On the mean nearest-neighbour distance, shear modulus and bulk modulus of crystals of three elements

In this table you will find 16 crystals of three elements. I computed their mean nearest-neighbour distance, shear modulus and bulk modulus with PET-MAD-S 1.6, running UPET.

| crystal | mean nearest-neighbour distance (Å) | shear modulus (GPa) | bulk modulus (GPa) |
|---|---|---|---|
| Na4LiBr5 (I4/mmm) | 2.87 | 14 | 23.01 |
| Sr2ZnPt (R3m) | 2.89 | 15 | 34.13 |
| Ca3SnTe4 (Pm-3m) | 3.19 | 26 | 41.23 |
| Au2SnTe3 (Imm2) | 2.73 | 12 | 49.41 |
| In4As3P (Pc) | 2.60 | 25 | 57.65 |
| Y2AlIn5 (I4/mmm) | 3.21 | 32 | 57.71 |
| W3MoSe12 (P4/mmm) | 2.44 | 24 | 77.77 |
| Ti2AlAg (P3m1) | 2.81 | 20 | 90.66 |
| TiTaAl2 (Amm2) | 2.81 | 45 | 125.26 |
| GePbC2 (P3m1) | 2.08 | 87 | 131.27 |
| HfMoP2 (Imm2) | 2.51 | 103 | 155.54 |
| Nb4AsP3 (P1) | 2.54 | 97 | 166.14 |
| YSc4N5 (R-3m) | 2.27 | 154 | 181.41 |
| Zr3HfN4 (P4/mmm) | 2.26 | 132 | 211.69 |
| Zr2Hf3N5 (R-3m) | 2.26 | 131 | 219.04 |
| W3PN2 (R32) | 2.19 | 82 | 240.37 |

If we sort the table by bulk modulus, Na4LiBr5 comes at one end with 23.01 GPa and W3PN2 at the other with 240.37 GPa. On the whole, crystals with a higher bulk modulus also have a higher shear modulus, though the rule is not strict. Compare Ti2AlAg and Ca3SnTe4. The bulk modulus is 90.66 GPa for Ti2AlAg and 41.23 GPa for Ca3SnTe4, the shear modulus 20 GPa and 26 GPa. Here the crystal with the higher bulk modulus has the lower shear modulus, contrary to the trend. The 4 crystals that contain nitrogen have a mean bulk modulus of 213.13 GPa, the others one of 84.15 GPa.